I calculated the formation energy, volume per atom and density of 12 crystals that contain niobium with PBE, using VASP, and put the results in the table below. The mean atomic mass column comes straight from the chemical formula, not from the calculations.

```json
[
  {"crystal": "Lu6TaNbO14", "structure": "C2/m", "formation energy (eV/atom)": -3.41, "volume per atom (Å³)": 12.58, "density (g/cm³)": 9.3, "mean atomic mass (u)": 70.3},
  {"crystal": "CsNb2InO7", "structure": "P4/mmm", "formation energy (eV/atom)": -2.14, "volume per atom (Å³)": 15.74, "density (g/cm³)": 5.2, "mean atomic mass (u)": 49.6},
  {"crystal": "NbBiO4", "structure": "Pmn2_1", "formation energy (eV/atom)": -2.05, "volume per atom (Å³)": 17.96, "density (g/cm³)": 5.6, "mean atomic mass (u)": 61.0},
  {"crystal": "Hf2TiNbN4", "structure": "I-4m2", "formation energy (eV/atom)": -1.53, "volume per atom (Å³)": 11.07, "density (g/cm³)": 10.4, "mean atomic mass (u)": 69.2},
  {"crystal": "TaNb2CO2", "structure": "Cm", "formation energy (eV/atom)": -1.21, "volume per atom (Å³)": 11.39, "density (g/cm³)": 10.0, "mean atomic mass (u)": 68.5},
  {"crystal": "Nb4AsP3", "structure": "Cm", "formation energy (eV/atom)": -0.94, "volume per atom (Å³)": 16.39, "density (g/cm³)": 6.8, "mean atomic mass (u)": 67.4},
  {"crystal": "HfNb4C2N3", "structure": "R-3m", "formation energy (eV/atom)": -0.94, "volume per atom (Å³)": 11.21, "density (g/cm³)": 9.1, "mean atomic mass (u)": 61.6},
  {"crystal": "NbSi2", "structure": "P6_222", "formation energy (eV/atom)": -0.56, "volume per atom (Å³)": 14.71, "density (g/cm³)": 5.6, "mean atomic mass (u)": 49.7},
  {"crystal": "TaNb3C4", "structure": "P-6m2", "formation energy (eV/atom)": -0.47, "volume per atom (Å³)": 13.23, "density (g/cm³)": 8.0, "mean atomic mass (u)": 63.5},
  {"crystal": "NbTl6AsSe8", "structure": "P-43m", "formation energy (eV/atom)": -0.42, "volume per atom (Å³)": 32.37, "density (g/cm³)": 6.5, "mean atomic mass (u)": 126.6},
  {"crystal": "TiNbGe2", "structure": "Cmmm", "formation energy (eV/atom)": -0.34, "volume per atom (Å³)": 16.66, "density (g/cm³)": 7.1, "mean atomic mass (u)": 71.5},
  {"crystal": "TiNb2Al8", "structure": "C2/m", "formation energy (eV/atom)": -0.34, "volume per atom (Å³)": 16.18, "density (g/cm³)": 4.2, "mean atomic mass (u)": 40.9}
]
```

The volume per atom and the density run against each other fairly well: a larger volume per atom mostly means a lower density, with some exceptions. I'd point to NbTl6AsSe8 and TiNb2Al8 as one exception. The volume per atom is 32.37 Å³ for NbTl6AsSe8 and 16.18 Å³ for TiNb2Al8, while the density is 6.5 g/cm³ for NbTl6AsSe8 and 4.2 g/cm³ for TiNb2Al8, so the density of NbTl6AsSe8 is higher despite its larger volume per atom. Although NbTl6AsSe8 has the larger volume per atom, it is the denser of the two because its atoms are heavier on average: 126.6 u against 40.9 u for TiNb2Al8. I also see this with TiNbGe2 compared to NbSi2. The volume per atom of TiNbGe2 is larger, 16.66 Å³ against 14.71 Å³, while its density is higher, 7.1 g/cm³ against 5.6 g/cm³. I would explain the higher density of TiNbGe2 by its heavier atoms. They average 71.5 u, compared with 49.7 u in NbSi2, which outweighs the larger volume per atom.